Crystals of space group I4_1/amd compared by density, volume per atom and minimum direct gap

Below are calculated values of density, volume per atom and minimum direct gap for 6 crystals of space group I4_1/amd. The calculations used r2SCAN+D3(BJ)-ATM in the unnamed plane-wave code.

| crystal | density (g/cm³) | volume per atom (Å³) | minimum direct gap (eV) |
|---|---|---|---|
| BSbO4 | 6.1 | 8.94 | 2.507 |
| HfSiO4 | 7.0 | 10.73 | 6.397 |
| TiO2 | 3.9 | 11.33 | 2.873 |
| ThSiO4 | 6.7 | 13.42 | 5.710 |
| BiVO4 | 6.3 | 14.22 | 2.831 |
| ThCl4 | 4.6 | 27.24 | 4.200 |

These data show no clear trend of density with volume per atom. Density equals the mean atomic mass divided by the volume per atom. With mass in u and volume in Å³, multiplying by 1.6605 gives g/cm³.